**Calculated elastic constant C33 and formation energy across crystals that contain indium**

Using SevenNet-l3i5 in SevenNet, we calculated the elastic constant C33 and formation energy of 18 crystals that contain indium, and the results are listed below.

| crystal | structure | C33 (GPa) | formation energy (eV/atom) |
|---|---|---|---|
| AlGa2InO6 | R3 | 294.12 | -2.0227 |
| Li4In2SnPb | R-3m | 46.23 | -0.3037 |
| InSbF6 | R-3 | 26.94 | -2.2999 |
| GaInN2 | P3m1 | 273.47 | -0.1555 |
| GaIn3N4 | P3m1 | 243.05 | -0.0424 |
| In5As2P3 | R3m | 99.82 | -0.2277 |
| In2CO | P3m1 | 92.83 | -0.1861 |
| In2AuSn | P3m1 | 57.29 | -0.0474 |
| InNi4Si | P-6m2 | 261.10 | -0.2246 |
| MgInHC | P4/mmm | 211.04 | 0.5253 |
| Zn2AlInP2S2 | R3m | 131.47 | -0.5914 |
| LiInSe | P4/mmm | 86.45 | -0.5115 |
| Al2InSb2As | P3m1 | 84.19 | -0.2182 |
| ScAlGaInS6 | R3 | 130.90 | -0.9612 |
| InAuSe | P4/mmm | 58.10 | 0.0924 |
| In2CO | R-3m | 167.26 | 0.0167 |
| Zr10AlIn6Sn | P-31m | 156.86 | -0.3520 |
| Mg3In2O5F2 | I4/mmm | 165.74 | -1.9325 |

Of all entries, MgInHC has the highest formation energy at 0.5253 eV/atom, and InSbF6 has the lowest formation energy at -2.2999 eV/atom. Knowing the formation energy of a crystal in this set tells you little about its elastic constant C33. Of the crystals listed, 3 contain carbon. Their mean formation energy is 0.1186 eV/atom, while the others have a mean of -0.6532 eV/atom. A similar formation energy does not guarantee a similar elastic constant C33. For In5As2P3 the values are -0.2277 eV/atom and 99.82 GPa, for InNi4Si they are -0.2246 eV/atom and 261.10 GPa.